Here we look at 13 sheets that contain selenium. Their minimum direct gap and ionisation energy were calculated in CP2K with optB88-vdW, and the table below shows the results. All calculations start from structures that were relaxed with PBE+D3(BJ) in a previous step.

```
crystal             form  minimum direct gap (eV)  ionisation energy (eV)
PtSe2           2 layers                     0.81                   4.980
MoTeSe      single layer                     1.35                   5.090
WMoSe4          3 layers                     1.23                   5.090
ZrSe3       single layer                     0.56                   5.423
WMo2Se4S2   single layer                     1.63                   5.588
GaInTeSe    single layer                     1.24                   5.628
ZrHf3Se8    single layer                     0.56                   5.771
Hf2Se3S         2 layers                     0.69                   5.906
In3Se2S         2 layers                     1.14                   6.037
HfSn2Se6    single layer                     0.87                   6.138
Hf3SeS5     single layer                     1.22                   6.355
Re3Se4Cl    single layer                     1.35                   6.425
PtSn2Se2S4  single layer                     1.70                   6.485
```

If we split the table into the 3 crystals that contain molybdenum and the remaining ones, the mean minimum direct gap is 1.40 eV for the first group and 1.01 eV for the second. If you compare the ionisation energy with the minimum direct gap, you will not find a consistent pattern in this table.